## Basal-plane Drude plasma energy and basal-plane product of resistivity and mean free path in a set of crystals of space group I4/mmm

The table below lists basal-plane Drude plasma energy and basal-plane product of resistivity and mean free path for 10 crystals of space group I4/mmm, calculated with PBEsol in the unnamed plane-wave code.

<table>
<tr><th>crystal</th><th>basal-plane Drude plasma energy (eV)</th><th>basal-plane product of resistivity and mean free path (×10⁻¹⁶ Ω m²)</th></tr>
<tr><td>SrCd4</td><td>6.517</td><td>10.3</td></tr>
<tr><td>ZrF2</td><td>2.502</td><td>25.2</td></tr>
<tr><td>Cu3Ag</td><td>8.694</td><td>7.4</td></tr>
<tr><td>HfAu2</td><td>3.060</td><td>19.9</td></tr>
<tr><td>Li2YB2C</td><td>4.538</td><td>13.0</td></tr>
<tr><td>TaGe3</td><td>6.209</td><td>8.4</td></tr>
<tr><td>Ti3Ag</td><td>4.021</td><td>8.3</td></tr>
<tr><td>BaIn4</td><td>4.103</td><td>27.8</td></tr>
<tr><td>CuAg2</td><td>8.603</td><td>8.2</td></tr>
<tr><td>SrAg2Ge2</td><td>4.918</td><td>17.7</td></tr>
</table>

The largest basal-plane product of resistivity and mean free path in the table belongs to BaIn4 (27.8 ×10⁻¹⁶ Ω m²), the smallest to Cu3Ag (7.4 ×10⁻¹⁶ Ω m²). Crystals with a larger basal-plane product of resistivity and mean free path tend to have a lower basal-plane Drude plasma energy, though not in every case. SrAg2Ge2 and Ti3Ag go against this tendency. SrAg2Ge2 has the larger basal-plane product of resistivity and mean free path (17.7 ×10⁻¹⁶ Ω m² against 8.3 ×10⁻¹⁶ Ω m²), yet its basal-plane Drude plasma energy is higher (4.918 eV against 4.021 eV). Although Ti3Ag and CuAg2 share nearly the same basal-plane product of resistivity and mean free path (8.3 ×10⁻¹⁶ Ω m², 8.2 ×10⁻¹⁶ Ω m²), they differ clearly in basal-plane Drude plasma energy (4.021 eV, 8.603 eV).